### Density of states near the Fermi level and Fermi velocity of crystals that contain cobalt

The table below collects the density of states near the Fermi level and Fermi velocity for 6 crystals that contain cobalt, computed with PBEsol in GPAW. Before any of these calculations, the crystal structures had been relaxed with LDA, which is another method. Mean atomic mass is different: there is no calculation behind it, just the chemical formula.

<table>
<tr><th>crystal</th><th>structure</th><th>DOS within 0.2 eV of the Fermi level (states/eV per atom)</th><th>mean Fermi velocity (×10⁵ m/s)</th><th>mean atomic mass (u)</th></tr>
<tr><td>CoSi2</td><td>fluorite</td><td>0.333</td><td>7.590</td><td>38.4</td></tr>
<tr><td>CoAgSb2</td><td>P-3m1</td><td>0.663</td><td>4.564</td><td>102.6</td></tr>
<tr><td>Co2Pd</td><td>CdI2 type</td><td>0.812</td><td>3.963</td><td>74.8</td></tr>
<tr><td>MnCoNi2</td><td>C2/m</td><td>1.466</td><td>2.246</td><td>57.8</td></tr>
<tr><td>CoNi2Ru</td><td>C2/m</td><td>1.610</td><td>2.220</td><td>69.3</td></tr>
<tr><td>TiFeCoRe</td><td>P4mm</td><td>1.245</td><td>1.890</td><td>87.2</td></tr>
</table>

Of all the crystals here, CoNi2Ru gives the highest density of states near the Fermi level, 1.610 states/eV per atom, and CoSi2 the lowest density of states near the Fermi level, 0.333 states/eV per atom. Most of the time, the crystal with the higher density of states near the Fermi level is the one with the lower Fermi velocity. Not every pair fits. With 1.466 states/eV per atom, MnCoNi2 has a higher density of states near the Fermi level than TiFeCoRe (1.245 states/eV per atom), and still its Fermi velocity of 2.246 ×10⁵ m/s is higher than that of TiFeCoRe, 1.890 ×10⁵ m/s.